## Calculated mean nearest-neighbour distance, surface energy and work function for films with (100) faces

The table below lists the mean nearest-neighbour distance, surface energy and work function of 12 films with (100) faces, calculated with PBEsol in VASP 6.6.1.

```
crystal         crystal structure    film  mean nearest-neighbour distance (Å)  surface energy (J/m²)  work function (eV)
CoNiB2(100)                  C2/m   7.2 Å                                1.937                    2.5               5.162
Al4BSb5(100)                 Imm2   6.3 Å                                2.504                    0.7               4.915
Cu3Sn(100)                   Pmmn   6.4 Å                                2.603                    1.1               4.657
CaPd2P2(100)               I4/mmm   6.2 Å                                2.427                    1.1               4.081
Al3Cu3Ru4(100)               C2/m  21.8 Å                                2.504                    1.5               4.080
CeRh2P2(100)               P4/nmm   6.2 Å                                2.443                    1.5               4.013
NaPd3(100)                 I4/mmm   5.9 Å                                2.684                    1.0               3.997
InSn(100)                    C2/m  10.8 Å                                3.226                    0.4               3.955
Ta2W(100)                    Fmmm   4.8 Å                                2.627                    3.3               3.715
NaSn2(100)                   Fmmm   4.7 Å                                3.060                    0.3               3.659
Ti2V2CN(100)                 C2/m  10.2 Å                                1.987                    2.7               3.566
ZrHfTi2N4(100)             I4/mmm   4.4 Å                                2.110                    1.6               2.596
```

The mean nearest-neighbour distance ranges from 1.937 Å for CoNiB2(100) to 3.226 Å for InSn(100). Crystals with a larger mean nearest-neighbour distance tend to have a lower surface energy, although the trend is not perfect. The trend does not hold everywhere. Compare Ta2W(100) and CaPd2P2(100), with a mean nearest-neighbour distance of 2.627 Å and 2.427 Å respectively. Although Ta2W(100) has the larger mean nearest-neighbour distance, its surface energy of 3.3 J/m² is higher than the 1.1 J/m² found for CaPd2P2(100). A similar mean nearest-neighbour distance does not imply a similar surface energy. For Cu3Sn(100) and Ta2W(100) the mean nearest-neighbour distances are 2.603 Å and 2.627 Å, whereas the surface energies are 1.1 J/m² and 3.3 J/m².